In the table that follows, each of 7 crystals of space group Immm is listed with its minimum direct gap and volume per atom, as calculated in VASP 6.6.1 with r2SCAN.

| crystal | minimum direct gap (eV) | volume per atom (Å³) |
|---|---|---|
| AlO | 2.51 | 12.505 |
| ZnPb2S3 | 1.48 | 23.144 |
| Mg5Se4S | 2.47 | 19.811 |
| Y2In3N5 | 0.78 | 13.512 |
| Y2Al3N5 | 1.82 | 11.127 |
| GaIn2N3 | 0.96 | 11.643 |
| Ca2MgS3 | 3.66 | 21.348 |

No clear connection between the minimum direct gap and the volume per atom can be read from these values. The volume per atom ranges from 11.127 Å³ for Y2Al3N5 up to 23.144 Å³ for ZnPb2S3. A similar minimum direct gap does not guarantee a similar volume per atom. For AlO and Mg5Se4S the minimum direct gap is 2.51 eV and 2.47 eV, but the volume per atom is 12.505 Å³ and 19.811 Å³.